Using PBE+U in VASP, we obtained the maximum atomic spin moment and band gap on the k-point mesh of 12 crystals of space group Pnma. The table shows them. Gaps under 0.1 eV are given as zero. Unlike the other columns, the mean atomic mass needs no calculation. The formula gives it.

```
crystal,max. spin moment of an atom (μB),mean atomic mass (u),gap on the k-point mesh (eV)
NaTiCoO4,0.00,27.68,1.81
BaYNiO4,1.41,49.85,0.00
NiSeO3,1.79,37.13,3.50
CoTeO3,2.73,46.91,2.25
FeNiGeO4,3.75,35.88,1.83
VMnAgO4,4.60,39.68,1.97
EuGaPd2,6.72,108.63,0.00
EuGaIn4Au,6.75,125.42,0.00
Eu2YMn,6.83,111.94,0.00
BaGd2O4,6.84,73.69,3.28
BaGd2Se4,6.87,109.67,1.41
GdPdSn,6.93,127.46,0.00
```

The mean band gap on the k-point mesh is 2.09 eV among the 7 crystals that contain oxygen and 0.28 eV among the remaining ones. The mean atomic mass largely runs against the band gap on the k-point mesh. Crystals with a larger band gap on the k-point mesh mostly show a lower mean atomic mass. An exception is BaGd2O4. Its band gap on the k-point mesh of 3.28 eV is larger than the 1.81 eV of NaTiCoO4. Its mean atomic mass of 73.69 u is higher than the 27.68 u of NaTiCoO4. BaGd2Se4 and BaYNiO4 also break the trend. BaGd2Se4 has the larger band gap on the k-point mesh (1.41 eV vs. 0.00 eV), yet its mean atomic mass is higher than that of BaYNiO4 (109.67 u vs. 49.85 u).